Calculated values of minimum optical phonon frequency and Poisson's ratio are given for 7 crystals that contain molybdenum. All calculations were carried out in VASP at the PBE+D3(BJ) level.

```
crystal,min. optical phonon at Γ (cm⁻¹),Poisson's ratio
MoAsF (R3m),185.1,0.27
W2Mo2SeS7 (Pm),81.1,0.21
WMo3S8 (Pmm2),34.1,0.20
MoSeS (P6_3mc),33.5,0.20
Mo4TeSe7 (Pm),29.8,0.20
WMoTe4 (Cm),72.5,0.20
W3MoTe2Se6 (Pmm2),27.2,0.19
```

A broad positive relation between minimum optical phonon frequency and Poisson's ratio is observed: a higher minimum optical phonon frequency mostly goes with a higher Poisson's ratio.